We calculated density, mean nearest-neighbour distance and band gap for 6 crystals with the zinc-blende structure. The method was PBEsol+D3(BJ). The program was GPAW. The results are listed below. The mean atomic mass follows directly from the formula of each crystal.

| crystal | mean atomic mass (u) | density (g/cm³) | mean nearest-neighbour distance (Å) | band gap (eV) |
|---|---|---|---|---|
| BN | 12 | 3.557 | 1.56 | 4.3 |
| MgS | 28 | 2.135 | 2.42 | 3.5 |
| GaN | 42 | 5.952 | 1.96 | 1.7 |
| CdSe | 96 | 5.856 | 2.60 | 0.5 |
| CuS | 48 | 4.808 | 2.21 | 0.0 |
| GaSe | 74 | 4.564 | 2.60 | 0.0 |

A larger band gap tends to go with a lower mean atomic mass. CdSe and CuS are one exception to this. The band gap of CdSe is larger (0.5 eV against 0.0 eV). Its mean atomic mass is higher (96 u against 48 u).